Band gap and mean nearest-neighbour distance of crystals of four elements

For 15 crystals of four elements, the band gap and mean nearest-neighbour distance were calculated with PBEsol in VASP 6.6.1 and are given in the table. Unlike the other values, the mean atomic mass is obtained from the formula alone.

| crystal | band gap (eV) | mean atomic mass (u) | mean nearest-neighbour distance (Å) |
|---|---|---|---|
| V2SiS2N2 (P-6m2) | 0.00 | 31.73 | 2.062 |
| Na2V3TeS6 (P-62m) | 0.00 | 43.23 | 2.428 |
| Ba2Ti3PbO9 (Cmm2) | 1.83 | 51.30 | 2.056 |
| AlIn5B2P8 (Pm) | 0.15 | 54.41 | 2.251 |
| LuScTa2O8 (C2) | 3.74 | 59.15 | 1.954 |
| BaCaBr2F2 (R3m) | 4.66 | 62.54 | 2.637 |
| Ga7Sb2As4P (R3m) | 0.00 | 75.87 | 2.457 |
| W2MoSi3Ge3 (C2) | 0.00 | 85.09 | 2.600 |
| Mg4Cd4Te5Se3 (Pm) | 1.09 | 88.86 | 2.676 |
| Al2Ga3InSb6 (P3m1) | 0.00 | 92.38 | 2.668 |
| Ni2CuAg3Sn2 (Pm) | 0.00 | 92.75 | 2.671 |
| K2LiBiI6 (Fm-3m) | 1.90 | 105.55 | 3.155 |
| KAu3IN (P3m1) | 0.00 | 128.49 | 2.391 |
| CuAg2Au3Sn2 (Pn-3m) | 0.00 | 138.45 | 2.856 |
| InAu3BiSb (Cmme) | 0.00 | 172.75 | 2.796 |

A mean nearest-neighbour distance of 3.155 Å is calculated for K2LiBiI6, the largest value in the table. The smallest, 1.954 Å, belongs to LuScTa2O8. The mean nearest-neighbour distance mostly increases along with the mean atomic mass. This does not hold for KAu3IN and BaCaBr2F2. The mean atomic mass of KAu3IN is higher, 128.49 u against 62.54 u, while its mean nearest-neighbour distance is smaller, 2.391 Å against 2.637 Å.